**Crystals of three elements: formation energy and mean nearest-neighbour distance**

Calculations with PET-MAD-S 1.6 in UPET give the formation energy and mean nearest-neighbour distance of the 19 crystals of three elements listed here. The mean atomic mass requires no calculation beyond the formula, so it is not a computed result.

```
crystal           mean atomic mass (u)  formation energy (eV/atom)  mean nearest-neighbour distance (Å)
Na3CuI4 (R-3m)                    80.0                      -1.200                                3.071
CsRbH2 (R-3m)                     55.1                      -0.235                                3.045
K3NaAu8 (P3m1)                   143.0                      -0.329                                2.986
In2AuCl3 (P-3m1)                  88.8                      -0.560                                2.981
SnPb3S4 (C2/m)                   108.6                      -0.634                                2.948
YAgSn (P6_3mc)                   105.2                      -0.684                                2.878
AlInTe2 (I4/mcm)                  99.3                      -0.480                                2.823
La3InN (Pm-3m)                   109.1                      -1.066                                2.765
TaInS2 (P-6m2)                    90.0                      -1.031                                2.556
TiPdGe (P-62m)                    75.6                      -0.710                                2.556
VCu3Se4 (I-43m)                   69.7                      -0.070                                2.460
Pt4Si3Ge (Pm)                    117.2                      -0.632                                2.438
Sc3AlN (Pm-3m)                    35.2                      -1.230                                2.385
NaBiF4 (R-3m)                     51.3                      -2.722                                2.343
ZrNb3N4 (Pm-3m)                   53.2                      -1.316                                2.233
Ti3AlN (Pm-3m)                    36.9                      -1.073                                2.230
Ba2ZnH6 (I4/mmm)                  38.5                      -0.461                                2.153
ZrTi4N5 (C2/m)                    35.3                      -1.955                                2.105
Li7Ag2N3 (R-3m)                   25.5                      -0.303                                2.047
```

Crystals with a larger mean nearest-neighbour distance tend to have a higher mean atomic mass as well. The trend does not hold everywhere. Compared with Pt4Si3Ge, CsRbH2 has a larger mean nearest-neighbour distance (3.045 Å against 2.438 Å), but its mean atomic mass is lower (55.1 u against 117.2 u). Na3CuI4 is another exception: it has the larger mean nearest-neighbour distance (3.071 Å against 2.765 Å for La3InN), yet its mean atomic mass is lower, at 80.0 u compared with 109.1 u. The mean nearest-neighbour distance ranges from 2.047 Å for Li7Ag2N3 to 3.071 Å for Na3CuI4. With 2.460 Å and 2.438 Å, VCu3Se4 and Pt4Si3Ge are nearly matched in mean nearest-neighbour distance. In mean atomic mass, however, they differ clearly: 69.7 u for VCu3Se4 and 117.2 u for Pt4Si3Ge.